This table contains 17 antimony interstitials. Their maximum shift of a host atom and defect formation energy were not taken from experiment but calculated with PET-OMat-S in UPET 0.3.1.

```
crystal      crystal structure                                                                        defect  max. shift of a host atom (Å)  defect formation energy (eV)
Rb4FeSbCl12             P4/mmm                                             Sb interstitial, cell of 37 atoms                            0.9                        -1.431
BaPtSb                   P-6m2                                             Sb interstitial, cell of 25 atoms                            2.7                         1.382
GaIn2Sb3                  Imm2                                             Sb interstitial, cell of 31 atoms                            1.5                         2.050
In2SbAs                   P3m1                                             Sb interstitial, cell of 37 atoms                            0.2                         2.080
SrZrPd2Sb2                 R3m                                             Sb interstitial, cell of 25 atoms                            0.6                         2.124
AlIn6Sb7                    R3                                             Sb interstitial, cell of 43 atoms                            1.5                         2.202
MnNiSb            half-Heusler                                             Sb interstitial, cell of 25 atoms                            2.4                         2.237
NaSbSeS                    R3m                                             Sb interstitial, cell of 29 atoms                            1.5                         2.427
Al3In2Sb5                  R3m                                             Sb interstitial, cell of 31 atoms                            1.4                         2.444
CaHfAg2Sb4                P4mm                                             Sb interstitial, cell of 33 atoms                            1.7                         2.597
AlSb                    Cmc2_1  Sb interstitial, +1.2% biaxial strain in the (11-20) plane, cell of 33 atoms                            1.6                         2.619
Ga2SbAs                  P-4m2                                             Sb interstitial, cell of 33 atoms                            1.4                         2.722
Mg3Sb2                    C2/m    Sb interstitial, −2% biaxial strain in the (10-10) plane, cell of 31 atoms                            0.2                         2.727
PdSb2                     Pa-3                                             Sb interstitial, cell of 25 atoms                            1.3                         2.797
Al4Sb3P                  P-43m                                             Sb interstitial, cell of 33 atoms                            1.3                         2.815
AlIn4SbAs4                 R3m                                             Sb interstitial, cell of 31 atoms                            1.9                         2.832
LaSb                 rock salt                                             Sb interstitial, cell of 33 atoms                            0.3                         4.751
```

Of all entries, the Sb interstitial in LaSb has the highest defect formation energy, at 4.751 eV, and the Sb interstitial in Rb4FeSbCl12 the lowest, at -1.431 eV. In this table, the maximum shift of a host atom does not follow the defect formation energy in any clear way. A similar defect formation energy does not imply a similar maximum shift of a host atom, as seen for the Sb interstitial in GaIn2Sb3 (2.050 eV, 1.5 Å) and the Sb interstitial in In2SbAs (2.080 eV, 0.2 Å).